The table lists the formation energy, lattice parameter a and minimum optical phonon frequency of 8 crystals of space group P4/mmm that contain aluminium, calculated with LDA in VASP. Unlike the other columns, the mean atomic mass is not calculated but taken from the formula of each crystal.

```
crystal    formation energy (eV/atom)  a (Å)  mean atomic mass (u)  min. optical phonon at Γ (cm⁻¹)
NbAlRu2                         -0.57  3.062                 80.51                              159
Al2CoCu                         -0.47  2.819                 44.11                              159
TaAlRu2                         -0.64  3.069                102.52                              139
Al2PdRu                         -0.87  3.011                 65.36                              124
ZrTaAl2                         -0.33  2.868                 81.53                              104
AlCuIr2                         -0.38  4.172                118.74                               74
AlPb2BiO6                       -1.73  4.009                 74.64                             -100
TaAlSn2O6                       -2.51  3.894                 54.13                             -144
```

On the whole, the crystals whose minimum optical phonon frequency is higher are those whose lattice parameter a is smaller. NbAlRu2 and ZrTaAl2 go against this tendency. The minimum optical phonon frequency of NbAlRu2 is higher (159 cm⁻¹ against 104 cm⁻¹), while its lattice parameter a is larger: 3.062 Å against 2.868 Å. AlCuIr2 and TaAlSn2O6 also go against the trend. AlCuIr2 has the higher minimum optical phonon frequency of the two, 74 cm⁻¹ against -144 cm⁻¹, and still its lattice parameter a is larger, with 4.172 Å for AlCuIr2 and 3.894 Å for TaAlSn2O6. The 3 crystals that contain ruthenium have a mean minimum optical phonon frequency of 141 cm⁻¹, compared with 19 cm⁻¹ for the others.

When a phonon frequency in the table is negative, it is in fact imaginary, and the structure cannot be stable in the form shown.